For this sheet I ran HSE06 calculations in VASP 6.6.1 on 6 crystals that contain nitrogen. The table gives the resulting band gaps. All structures were first relaxed with LDA, and I used them as they were. I obtained the mean atomic mass from the formula of each crystal, not from the calculations.

| crystal | structure | band gap (eV) | mean atomic mass (u) |
|---|---|---|---|
| AlGa5N6 | P3m1 | 3.7 | 38.30 |
| ScAlN2 | Pmmn | 2.0 | 24.99 |
| ScIn3N4 | Cm | 1.9 | 55.68 |
| KNO3 | Pnma | 4.9 | 20.22 |
| Al3InN4 | Pm-3m | 3.4 | 31.47 |
| LaN | rock salt | 0.5 | 76.46 |

I find the largest band gap for KNO3 (4.9 eV) and the smallest for LaN (0.5 eV). Crystals with a higher mean atomic mass mostly have a smaller band gap. The tendency does not hold for AlGa5N6 and ScAlN2: although the mean atomic mass of AlGa5N6 (38.30 u) is higher than that of ScAlN2 (24.99 u), the band gap of AlGa5N6 (3.7 eV) is larger than that of ScAlN2 (2.0 eV).